For 9 crystals that contain lutetium, we calculated the formation energy, volume per atom and maximum atomic spin moment with PBE, using VASP 6.6.1. The results are collected in the table that follows. One column is different in kind: the mean atomic mass is simply worked out from the formula of each crystal.

```
crystal     structure  mean atomic mass (u)  formation energy (eV/atom)  volume per atom (Å³)  max. spin moment of an atom (μB)
LuTl4Ni          Cmcm                   175                       0.022                  25.5                               0.0
Lu6InFe2         Immm                   142                      -0.201                  23.8                               1.4
LuCd3Ni         Pm-3m                   114                      -0.158                  20.2                               0.0
Lu2FeAs2       Cmc2_1                   111                      -0.946                  19.6                               1.7
Lu9V10Ge10       Immm                    97                      -0.472                  18.3                               0.0
LuNiGe3          Cmmm                    90                      -0.507                  17.8                               0.0
LuCo9Ge2     I4_1/amd                    71                      -0.162                  12.6                               1.2
LuMn4Si2     P4_2/mnm                    64                      -0.422                  13.2                               0.0
LuV10Mn2         Cmcm                    61                       0.032                  14.4                               0.0
```

- Of all the crystals in the table, LuTl4Ni has the largest volume per atom, at 25.5 Å³, and LuCo9Ge2 has the smallest, at 12.6 Å³.
- Crystals with a higher mean atomic mass tend to have a larger volume per atom as well.
- One exception is LuCo9Ge2. Its mean atomic mass of 71 u is higher than the 61 u of LuV10Mn2, but its volume per atom, at 12.6 Å³, is smaller than that of LuV10Mn2, at 14.4 Å³.
- If we separate the 3 crystals that contain nickel from the rest, the mean volume per atom comes to 21.2 Å³ for that group and 17.0 Å³ for the others.